# Volume per atom, density and formation energy computed for crystals that contain zinc

Below are calculated values of the volume per atom, density and formation energy for 10 crystals that contain zinc, obtained with PET-OMat-S in UPET 0.3.1. The mean atomic mass is not a result of the calculations but follows directly from the formula.

```
crystal                mean atomic mass (u)  volume per atom (Å³)  density (g/cm³)  formation energy (eV/atom)
NaZn2CuH6 (Fm-3m)                        22                  9.27              4.0                      0.2902
MgZn3S4 (Pm)                             44                 20.93              3.5                     -0.9602
ZnAl3Ni4 (P4/mmm)                        48                 12.02              6.6                     -0.5565
Zn3P2 (Pn-3m)                            52                 18.70              4.6                     -0.0171
Zn6PbS7 (R3m)                            59                 21.89              4.5                     -0.7257
Zn4SnSe5 (I4/mmm)                        78                 21.16              6.1                     -0.3732
Zn4Te2SeS (C2/m)                         78                 21.14              6.2                     -0.2792
Zn2CdSe3 (I2_12_12_1)                    80                 22.93              5.8                     -0.5282
Mg3ZnTe4 (R-3m)                          81                 26.11              5.2                     -0.6396
Zn3HgSe4 (Cm)                            89                 25.32              5.8                     -0.5608
```

On the whole, crystals with a larger volume per atom also tend to have a higher mean atomic mass, although the trend is not without exceptions. A counterexample is Zn6PbS7, whose volume per atom (21.89 Å³) is larger than that of Zn4Te2SeS (21.14 Å³) but whose mean atomic mass (59 u) is lower than the value for Zn4Te2SeS (78 u). The volume per atom is largest for Mg3ZnTe4 (26.11 Å³) and smallest for NaZn2CuH6 (9.27 Å³).